Below are 9 crystals that contain nitrogen with their volume per atom, density and formation energy. The values come from calculations with PET-MAD-S 1.6+D3(BJ), run in UPET. The calculations do not give the mean atomic mass. The formula does.

| crystal | structure | volume per atom (Å³) | density (g/cm³) | formation energy (eV/atom) | mean atomic mass (u) |
|---|---|---|---|---|---|
| YSc5N6 | C2/m | 11.683 | 4.711 | −2.2371 | 33.14 |
| YSc2Al2N5 | Imm2 | 10.811 | 4.651 | −1.7393 | 30.28 |
| Si2GeN4 | P2_1/m | 10.912 | 4.018 | −0.9852 | 26.40 |
| Si2CN4 | Aea2 | 13.047 | 2.258 | −0.8343 | 17.74 |
| HfSi3GeSnN8 | Pm | 12.384 | 5.422 | −0.8295 | 40.44 |
| Y3In5N8 | Cmm2 | 13.161 | 7.514 | −0.8009 | 59.55 |
| Sc2GaIn3N6 | Cm | 11.496 | 7.079 | −0.7716 | 49.01 |
| Al4B4SbAs3N4 | P-6m2 | 16.433 | 3.497 | −0.1864 | 34.61 |
| Sn3N4 | I-43d | 14.780 | 6.615 | 0.1488 | 58.88 |

The formation energy and the volume per atom tend to rise together. A higher formation energy mostly goes with a larger volume per atom. Sc2GaIn3N6 is an exception. Its formation energy is higher than that of Si2CN4 (−0.7716 eV/atom against −0.8343 eV/atom). But its volume per atom is smaller: 11.496 Å³ against 13.047 Å³.

These calculations do not show whether all of these crystals can be made. Some exist only on paper.